## Calculated distance to the site's neighbours and maximum gap near the Fermi level of magnesium-doped crystals that contain oxygen

Each row of the table below is one of 10 magnesium-doped crystals that contain oxygen. The columns give the distance to the site's neighbours and maximum gap near the Fermi level, which we calculated with PBE in VASP.

| crystal | crystal structure | defect | mean distance to neighbours (Å) | max. gap near the Fermi level (eV) |
|---|---|---|---|---|
| NaLiTa2O6 | R3 | Mg-doped, cell of 40 atoms | 2.19 | 3.235 |
| InCu7O4 | C2/m | Mg-doped, cell of 24 atoms | 1.95 | 0.434 |
| Zn3GaInO6 | R3m | Mg-doped, cell of 44 atoms | 2.16 | 1.240 |
| ZnO | rock salt | Mg-doped, cell of 32 atoms | 2.14 | 0.806 |
| Cu5Ag3O4 | P2/m | Mg-doped, cell of 24 atoms | 1.92 | 0.366 |
| Zn2Al3GaO8 | R-3m | Mg-doped, cell of 28 atoms | 1.97 | 3.570 |
| NaLiNb2O6 | R3 | Mg-doped, cell of 40 atoms | 2.17 | 2.886 |
| AlGaO3 | R3c | Mg-doped, cell of 40 atoms | 2.08 | 3.794 |
| Al2SiO5 | P-1 | Mg-doped, cell of 32 atoms | 2.05 | 5.347 |
| Li3PO4 | Pmn2_1 | Mg-doped, cell of 32 atoms | 2.08 | 4.732 |

Sorting the crystals by maximum gap near the Fermi level did not put the distance to the site's neighbours in any clear order. Looking down the maximum gap near the Fermi level column, we found the largest value for Mg-doped Al2SiO5 (5.347 eV) and the smallest for Mg-doped Cu5Ag3O4 (0.366 eV). Among the crystals, 3 contain aluminium. Their mean maximum gap near the Fermi level was 4.237 eV, while the others had a mean maximum gap near the Fermi level of 1.957 eV.